Computed elastic constant C12, density and Poisson's ratio of crystals that contain selenium

This table gives the elastic constant C12, density and Poisson's ratio of 9 crystals that contain selenium. The values come from PBEsol calculations run in VASP.

| crystal | C12 (GPa) | density (g/cm³) | Poisson's ratio |
|---|---|---|---|
| PdBiSe (P2_13) | 69.8 | 9.9 | 0.3531 |
| Zn4Se3S (P3m1) | 51.4 | 5.1 | 0.3118 |
| Zn3Cd2Se2S3 (R3m) | 51.3 | 5.0 | 0.3423 |
| Cd5TeSeS3 (R3m) | 46.0 | 5.3 | 0.3694 |
| AlCdSbSe (R3m) | 36.0 | 4.9 | 0.3141 |
| Pb2SeS (R-3m) | 29.4 | 8.1 | 0.2659 |
| AlCuSe2 (R-3m) | 29.3 | 4.8 | 0.3791 |
| Be5SeS4 (I-4m2) | 28.8 | 2.8 | 0.2230 |
| SiSe2 (P4_12_12) | 1.4 | 4.1 | 0.2009 |

The elastic constant C12 ranges from 1.4 GPa for SiSe2 to 69.8 GPa for PdBiSe. As a rule, a higher density comes with a higher elastic constant C12. The trend is clear but not strict. Against the trend, the elastic constant C12 of Pb2SeS is lower than that of Zn3Cd2Se2S3, at 29.4 GPa against 51.3 GPa. This holds although the density of Pb2SeS is higher, at 8.1 g/cm³ against 5.0 g/cm³.

Whether all of these crystals can be produced is not settled by these calculations. Some are known only as computed structures.